Results for crystals of space group R-3m: Fermi velocity and density of states at the Fermi level

For each of 10 crystals of space group R-3m, the Fermi velocity and density of states at the Fermi level were calculated with r2SCAN using the unnamed code and are given in the table below. Structures: relaxed in advance with PBEsol, not with the method used for these values.

```
crystal  mean Fermi velocity (×10⁵ m/s)  DOS at the Fermi level (states/eV per atom)
TaMoC2                              6.4                                          0.4
TaNbSi2                             6.0                                          0.5
YNbC2                               5.5                                          0.2
HfTaSi2                             5.5                                          0.5
ZrTaSi2                             5.2                                          0.6
LaNbC2                              4.8                                          0.2
TiTaSi2                             4.8                                          0.6
TaVSi2                              4.7                                          0.7
MgCrO2                              1.5                                          0.9
ErNbC2                              1.0                                          1.4
```

Sorting by density of states at the Fermi level shows a tendency: a higher density of states at the Fermi level is usually paired with a lower Fermi velocity. One exception is TaNbSi2 against LaNbC2: TaNbSi2 has the higher density of states at the Fermi level (0.5 states/eV per atom against 0.2 states/eV per atom), yet its Fermi velocity is higher (6.0 ×10⁵ m/s against 4.8 ×10⁵ m/s).